### The shear modulus, formation energy, Debye temperature and volume per atom of crystals that contain gallium

For 15 crystals that contain gallium, the shear modulus, formation energy, Debye temperature and volume per atom were calculated with PET-OMat-S using UPET and are given below.

\begin{tabular}{lrrrrr}
\hline
crystal & structure & shear modulus (GPa) & formation energy (eV/atom) & elastic Debye temperature (K) & volume per atom (Å³) \\
\hline
Rb2GaTlCl6 & P4/mmm & 8.3 & -1.4669 & 163.07 & 31.5 \\
SrZn3Ga & I4mm & 19.2 & -0.2867 & 223.88 & 20.9 \\
GaInSb2 & R3m & 20.5 & -0.1066 & 202.04 & 33.3 \\
Ga2In3Sb4As & Imm2 & 21.6 & -0.1267 & 208.72 & 32.5 \\
Ga2In4Sb3As3 & P-4m2 & 22.9 & -0.1609 & 219.34 & 30.9 \\
AlGaBiP & Ima2 & 28.2 & -0.1045 & 257.04 & 26.7 \\
Ga4InSb2As3 & Imm2 & 29.0 & -0.2067 & 258.29 & 27.4 \\
YGaIn3N5 & R3m & 39.9 & -0.3164 & 342.92 & 15.7 \\
Al2GaIn2P5 & Cm & 40.4 & -0.4194 & 385.86 & 22.9 \\
Al8GaInP10 & Pm & 45.5 & -0.5599 & 484.09 & 21.4 \\
Cr6GaPb & Pm-3 & 67.0 & 0.3473 & 379.72 & 13.3 \\
VGaCo2 & Pm-3m & 89.1 & -0.2558 & 476.84 & 12.1 \\
Al5GaN6 & R3 & 120.8 & -1.3067 & 853.55 & 10.8 \\
Sc4AlGaN6 & C2/m & 128.7 & -1.4635 & 788.05 & 10.8 \\
Al3GaB2N6 & P31m & 137.1 & -1.0287 & 938.54 & 9.1 \\
\hline
\end{tabular}

Among these crystals, the shear modulus of Al3GaB2N6 is highest, at 137.1 GPa. That of Rb2GaTlCl6 is lowest, at 8.3 GPa. A higher Debye temperature mostly goes with a higher shear modulus.

SrZn3Ga departs from this trend: its Debye temperature of 223.88 K exceeds the 208.72 K of Ga2In3Sb4As, yet its shear modulus of 19.2 GPa is lower than the 21.6 GPa of Ga2In3Sb4As. The mean shear modulus is 106.6 GPa among the 4 crystals that contain nitrogen and 35.6 GPa among the others.